### Table of band gap, density and mean nearest-neighbour distance for crystals that contain scandium

Calculations with PBE+U in the unnamed plane-wave code give the band gap, density and mean nearest-neighbour distance of the 7 crystals that contain scandium listed below. Unlike the other columns, the mean atomic mass comes from the chemical formula, not from the calculations.

| crystal | structure | mean atomic mass (u) | band gap (eV) | density (g/cm³) | mean nearest-neighbour distance (Å) |
|---|---|---|---|---|---|
| ScAlCu2O4 | P-3m1 | 32.9 | 2.5 | 4.63 | 1.930 |
| ScCd | CsCl type | 78.7 | 0.0 | 5.88 | 3.068 |
| YScO3 | cubic perovskite | 36.4 | 2.4 | 4.68 | 2.171 |
| ScGaCu2O4 | P-3m1 | 38.2 | 1.5 | 5.16 | 1.928 |
| LuSc | WC type | 110.0 | 0.0 | 6.80 | 3.306 |
| CaMg4Sc | F-43m | 30.4 | 0.0 | 1.96 | 3.170 |
| Mg3Sc | Cu3Au type | 29.5 | 0.0 | 2.12 | 3.195 |

LuSc has the highest density in the table, 6.80 g/cm³, and CaMg4Sc has the lowest, at 1.96 g/cm³. The density and the mean atomic mass tend to rise together: a higher density usually comes with a higher mean atomic mass. The tendency does not hold for Mg3Sc and CaMg4Sc. The density of Mg3Sc is higher (2.12 g/cm³ against 1.96 g/cm³), but its mean atomic mass is lower (29.5 u against 30.4 u). Why is CaMg4Sc the less dense crystal despite its heavier atoms? Its atoms take up more room, 25.703 Å³ per atom compared with 23.053 Å³ for Mg3Sc. Since density is mean atomic mass divided by volume per atom, this accounts for the difference.